### Table of volume per atom, degree of spin polarisation near the Fermi level, net spin moment per atom and density of states near the Fermi level for crystals of space group P-4m2 that contain nitrogen

Included here are 9 crystals of space group P-4m2 that contain nitrogen, each with its volume per atom, degree of spin polarisation near the Fermi level, net spin moment per atom and density of states near the Fermi level. The calculations were carried out in VASP 6.6.1 at the PBEsol level.

```
crystal   volume per atom (Å³)  degree of spin polarisation (%)  net moment per atom (μB)  DOS within 0.2 eV of the Fermi level (states/eV per atom)
RbCrCuN2                15.602                            58.10                     0.391                                                       0.36
AlRuN2                  10.789                            57.92                     0.136                                                       0.65
KCrCuN2                 14.858                            56.01                     0.390                                                       0.36
Mn2NCl                  14.203                            52.45                     1.266                                                       0.67
VAlN2                   10.825                            46.39                     0.413                                                       0.66
KMnCuN2                 15.067                            45.95                     0.581                                                       0.49
MnTlCuN2                15.506                            43.44                     0.497                                                       0.51
NaVCuN2                 13.228                            22.52                     0.149                                                       0.38
CrFeN2                   9.525                             0.94                     0.119                                                       0.82
```

There is a broad tendency for a larger volume per atom to go with a lower density of states near the Fermi level. The trend does not hold for Mn2NCl and AlRuN2. Although Mn2NCl has the larger volume per atom of the two (14.203 Å³ versus 10.789 Å³), its density of states near the Fermi level of 0.67 states/eV per atom is higher than that of AlRuN2 (0.65 states/eV per atom). The 5 crystals that contain copper have a mean density of states near the Fermi level of 0.42 states/eV per atom. For the remaining entries the mean is 0.70 states/eV per atom.